### Comparing formation energy, density and mean nearest-neighbour distance across crystals of space group P6/mmm

I calculated the formation energy, density and mean nearest-neighbour distance of 13 crystals of space group P6/mmm with PET-OMAD-S. The program used was UPET. The results are collected in the table. The mean atomic mass column was not calculated. It comes from the formula of each crystal.

| crystal | formation energy (eV/atom) | density (g/cm³) | mean nearest-neighbour distance (Å) | mean atomic mass (u) |
|---|---|---|---|---|
| ScBe5 | −0.202 | 2.4 | 2.25 | 15 |
| LaMg3Si2 | −0.183 | 3.5 | 2.84 | 45 |
| BaSi2 | −0.392 | 4.4 | 2.73 | 64 |
| Zr5Hf | −0.018 | 8.0 | 2.95 | 106 |
| HfNb3B8 | −0.859 | 8.1 | 2.00 | 45 |
| NbGa2 | −0.147 | 8.2 | 2.63 | 77 |
| KYAg10 | −0.021 | 8.3 | 2.84 | 101 |
| HfNbB4 | −0.928 | 9.3 | 2.02 | 52 |
| Hf3AlB8 | −0.770 | 9.5 | 2.01 | 54 |
| TlBi2 | −0.036 | 11.3 | 3.27 | 207 |
| SrGa2Pt3 | −0.856 | 12.5 | 2.67 | 135 |
| LuYIr6B4 | −0.658 | 15.4 | 2.36 | 122 |
| YPt5 | −0.657 | 16.7 | 2.72 | 177 |

TlBi2 has a mean nearest-neighbour distance of 3.27 Å. This is the largest mean nearest-neighbour distance in the table. HfNb3B8 has the smallest mean nearest-neighbour distance, at 2.00 Å. When the mean nearest-neighbour distance is larger, the formation energy is usually higher too. Comparing BaSi2 and NbGa2 shows an exception. The mean nearest-neighbour distance is larger for BaSi2 (2.73 Å) than for NbGa2 (2.63 Å). The formation energy, however, is lower for BaSi2 (−0.392 eV/atom) than for NbGa2 (−0.147 eV/atom). SrGa2Pt3 and ScBe5 also do not follow the tendency. Of the two, SrGa2Pt3 has the larger mean nearest-neighbour distance, 2.67 Å compared with 2.25 Å. Its formation energy, however, is lower. It is −0.856 eV/atom for SrGa2Pt3 and −0.202 eV/atom for ScBe5. NbGa2 has a mean nearest-neighbour distance of 2.63 Å, and SrGa2Pt3 has 2.67 Å. These are nearly the same. Their values of formation energy, −0.147 eV/atom and −0.856 eV/atom, are clearly different.